# The elastic constant C33, maximum zone-centre phonon frequency without LO shift and elastic constant C13 of crystals that contain mercury

This table brings together 12 crystals that contain mercury and reports their elastic constant C33, maximum zone-centre phonon frequency without LO shift and elastic constant C13, which we compute with PET-MAD-S 1.6 in UPET.

| crystal | structure | C33 (GPa) | max. phonon at Γ, no LO shift (cm⁻¹) | C13 (GPa) |
|---|---|---|---|---|
| Zn5HgTe4Se2 | P3m1 | 99.8 | 227.1 | 28.4 |
| Cd3Hg2SeS4 | R3m | 84.3 | 291.0 | 42.7 |
| Zn3Hg3Te5Se | P3m1 | 89.3 | 214.6 | 28.9 |
| HgPb3S4 | R-3m | 84.8 | 238.6 | 46.9 |
| Cu2HgSbS4 | I-42m | 82.1 | 275.7 | 58.6 |
| ZnHg3Te3Se | R3m | 78.3 | 211.4 | 28.3 |
| HfHgSbN | P3m1 | 96.2 | 694.1 | 47.5 |
| HgGeN2 | P3m1 | 338.6 | 844.0 | 94.1 |
| Zn3Hg3Se2S4 | P3m1 | 113.7 | 319.3 | 40.7 |
| HgPbSe2 | R-3m | 80.2 | 144.8 | 41.1 |
| SrHgTe2 | R-3m | 59.8 | 126.2 | 29.8 |
| BaHgTe2 | R-3m | 52.8 | 111.0 | 29.9 |

On the whole, the elastic constant C33 grows with the maximum zone-centre phonon frequency without LO shift: where the maximum zone-centre phonon frequency without LO shift is higher, the elastic constant C33 is mostly higher too. Compare Cd3Hg2SeS4 with Zn5HgTe4Se2: the maximum zone-centre phonon frequency without LO shift of Cd3Hg2SeS4, 291.0 cm⁻¹, exceeds that of Zn5HgTe4Se2, 227.1 cm⁻¹, yet the elastic constant C33 of Cd3Hg2SeS4, 84.3 GPa, is lower than the 99.8 GPa of Zn5HgTe4Se2. The maximum zone-centre phonon frequency without LO shift ranges from 111.0 cm⁻¹ for BaHgTe2 to 844.0 cm⁻¹ for HgGeN2.